**Sheets that contain antimony: ionisation energy and minimum direct gap**

The table below lists the ionisation energy and minimum direct gap of 8 sheets that contain antimony. All values were calculated with optB88-vdW in CP2K.

```json
[
  {"crystal": "BiSbBr6", "form": "2 layers", "ionisation energy (eV)": 7.19, "minimum direct gap (eV)": 2.5},
  {"crystal": "BiSb3S6", "form": "single layer", "ionisation energy (eV)": 6.46, "minimum direct gap (eV)": 1.3},
  {"crystal": "CdSnSb2S6", "form": "single layer", "ionisation energy (eV)": 6.12, "minimum direct gap (eV)": 1.3},
  {"crystal": "Sb2S3", "form": "3 layers", "ionisation energy (eV)": 6.08, "minimum direct gap (eV)": 0.4},
  {"crystal": "Bi5SbSe9", "form": "single layer", "ionisation energy (eV)": 6.00, "minimum direct gap (eV)": 1.0},
  {"crystal": "Sb2Se3", "form": "parallel, Se over a deeper Se", "ionisation energy (eV)": 5.54, "minimum direct gap (eV)": 0.4},
  {"crystal": "SbAsTe2Se", "form": "single layer", "ionisation energy (eV)": 5.16, "minimum direct gap (eV)": 0.9},
  {"crystal": "Sb2Te3", "form": "single layer", "ionisation energy (eV)": 4.37, "minimum direct gap (eV)": 0.9}
]
```

BiSbBr6 has the highest ionisation energy in the table (7.19 eV), while the lowest ionisation energy belongs to Sb2Te3 (4.37 eV). On the whole, the minimum direct gap tends to be larger where the ionisation energy is higher.

Sb2S3 departs from this tendency: its ionisation energy is higher than that of SbAsTe2Se (6.08 eV against 5.16 eV), yet its minimum direct gap is smaller (0.4 eV against 0.9 eV). Although the ionisation energy of CdSnSb2S6 (6.12 eV) is almost equal to that of Sb2S3 (6.08 eV), the minimum direct gap differs clearly: 1.3 eV against 0.4 eV. The mean ionisation energy is 6.55 eV for the 3 crystals that contain bismuth and 5.45 eV for the others.